Maximum shift of a host atom, outward shift of the neighbours and density of states near the Fermi level calculated for point defects in crystals that contain tellurium

We calculated the maximum shift of a host atom, outward shift of the neighbours and density of states near the Fermi level of 13 point defects in crystals that contain tellurium with PBEsol in VASP 6.6.1. The table gives the values.

<table>
<tr><th>crystal</th><th>crystal structure</th><th>defect</th><th>max. shift of a host atom (Å)</th><th>mean outward shift of neighbours (Å)</th><th>DOS within 0.4 eV of the Fermi level (states/eV per atom)</th></tr>
<tr><td>ReMoTe2S2</td><td>Imm2</td><td>Te-on-S antisite (next to 2 Mo and 1 Re), cell of 24 atoms</td><td>0.05</td><td>0.04</td><td>0.43</td></tr>
<tr><td>AgInTe2</td><td>R-3m</td><td>Te-on-In antisite, cell of 28 atoms</td><td>0.04</td><td>0.04</td><td>0.44</td></tr>
<tr><td>AlCuTe2</td><td>R-3m</td><td>Cu-on-Al antisite, cell of 28 atoms</td><td>0.08</td><td>-0.05</td><td>0.45</td></tr>
<tr><td>GaIn2Te2Se</td><td>P3m1</td><td>In vacancy (next to 6 Te), cell of 23 atoms</td><td>0.25</td><td>0.01</td><td>0.38</td></tr>
<tr><td>Mg5TeS4</td><td>R-3m</td><td>Mg vacancy (site 2 of 3), cell of 29 atoms</td><td>0.40</td><td>0.08</td><td>0.15</td></tr>
<tr><td>ZrTe</td><td>WC type</td><td>Te-on-Zr antisite, cell of 36 atoms</td><td>0.41</td><td>0.13</td><td>0.35</td></tr>
<tr><td>AuBiTe4</td><td>P2/m</td><td>Au vacancy, cell of 23 atoms</td><td>0.34</td><td>-0.32</td><td>0.37</td></tr>
<tr><td>NiPtTe2</td><td>R3m</td><td>Ni-on-Te antisite (next to 3 Ni), cell of 28 atoms</td><td>0.51</td><td>-0.38</td><td>0.58</td></tr>
<tr><td>AlInTeC</td><td>R3m</td><td>Te vacancy, cell of 27 atoms</td><td>0.37</td><td>-0.17</td><td>0.21</td></tr>
<tr><td>TiBeTeC</td><td>R3m</td><td>C vacancy, cell of 27 atoms</td><td>0.95</td><td>0.72</td><td>0.49</td></tr>
<tr><td>Mg3Cu2As2Te</td><td>P4/mmm</td><td>Cu vacancy, cell of 31 atoms</td><td>0.33</td><td>-0.04</td><td>0.32</td></tr>
<tr><td>Y2TeSe</td><td>R-3m</td><td>Se vacancy, cell of 27 atoms</td><td>0.08</td><td>-0.06</td><td>0.53</td></tr>
<tr><td>PdTeSe</td><td>P3m1</td><td>Te vacancy, cell of 26 atoms</td><td>0.09</td><td>0.00</td><td>0.49</td></tr>
</table>

Comparing the outward shift of the neighbours with the density of states near the Fermi level gave no clear pattern for the crystals in the table. Of the crystals in the table, the Ni-on-Te antisite in NiPtTe2 had the highest density of states near the Fermi level, at 0.58 states/eV per atom, and the Mg vacancy in Mg5TeS4 the lowest density of states near the Fermi level, at 0.15 states/eV per atom.